We ran SCAN calculations in GPAW for 11 crystals that contain manganese, and the table shows the resulting net spin moment per atom and density of states near the Fermi level. We started from structures that had been relaxed with PBE.

```
crystal                net moment per atom (μB)  DOS within 0.2 eV of the Fermi level (states/eV per atom)
Mn2GaAg4Pb (R-3m)                         1.097                                                      0.284
Mn2GaAg4Sn (R-3m)                         1.080                                                      0.278
MnAl4Cu (I422)                            0.226                                                      0.283
CsMn2P2 (I4/mmm)                          0.854                                                      0.496
Mn3GaFe3Bi (P-6m2)                        1.876                                                      0.673
MnAl4Au (I422)                            0.432                                                      0.361
Mn3FeSi4 (R3)                             0.878                                                      0.341
Mn2GaAg4Si (R-3m)                         1.069                                                      0.273
MnMoP2 (P-3m1)                            0.526                                                      0.444
MnCrTe2 (R3m)                             2.250                                                      0.403
MnPtSb (half-Heusler)                     1.403                                                      0.331
```

The highest density of states near the Fermi level in this set belongs to Mn3GaFe3Bi (0.673 states/eV per atom). The lowest belongs to Mn2GaAg4Si (0.273 states/eV per atom). We see no clear connection between net spin moment per atom and density of states near the Fermi level across these crystals. The 3 crystals that contain silver have a mean density of states near the Fermi level of 0.278 states/eV per atom. The others average 0.416 states/eV per atom.